**Computed minimum optical phonon frequency, volume per atom, formation energy and maximum zone-centre phonon frequency without LO shift of crystals of space group Immm**

Using UPET 0.3.1 with PET-OMAD-S, I obtained minimum optical phonon frequency, volume per atom, formation energy and maximum zone-centre phonon frequency without LO shift for 12 crystals of space group Immm. These are listed in the table.

| crystal | min. optical phonon at Γ (cm⁻¹) | volume per atom (Å³) | formation energy (eV/atom) | max. phonon at Γ, no LO shift (cm⁻¹) |
|---|---|---|---|---|
| Sn3TeSe2 | -37 | 27.901 | -0.3816 | 123.9 |
| BiSbTe3 | 13 | 31.657 | -0.0742 | 144.1 |
| HgPb2TeSe2 | 27 | 27.897 | -0.3281 | 117.3 |
| ZrW2C3 | 38 | 10.924 | -0.2464 | 674.1 |
| CuPd3Sn2 | 49 | 16.593 | -0.4081 | 196.0 |
| Cs2PtS2 | 52 | 27.884 | -0.9830 | 339.9 |
| Ca5Se4S | 76 | 24.641 | -2.0808 | 262.4 |
| YIn4N5 | 99 | 12.943 | -0.2519 | 545.3 |
| Sc4AlN5 | 103 | 10.616 | -1.8917 | 696.4 |
| YSc2In2N5 | 104 | 12.383 | -1.0993 | 604.4 |
| Ti4NbN5 | 128 | 9.538 | -1.8066 | 600.6 |
| HfTi2N3 | 166 | 10.071 | -1.9356 | 590.0 |

As a rule, the volume per atom is smaller where the minimum optical phonon frequency is higher, though not in every case. Ca5Se4S and ZrW2C3 are an exception. Ca5Se4S has the higher minimum optical phonon frequency (76 cm⁻¹ against 38 cm⁻¹). Yet its volume per atom is larger, at 24.641 Å³ against 10.924 Å³.

Averaged over the 3 crystals that contain tellurium, the volume per atom is 29.152 Å³, against 15.066 Å³ for the remaining ones. The largest volume per atom in the table belongs to BiSbTe3 (31.657 Å³), the smallest to Ti4NbN5 (9.538 Å³).

A negative entry in the table of phonon frequencies marks an imaginary frequency. I take it as a sign that the structure is unstable in the form I computed.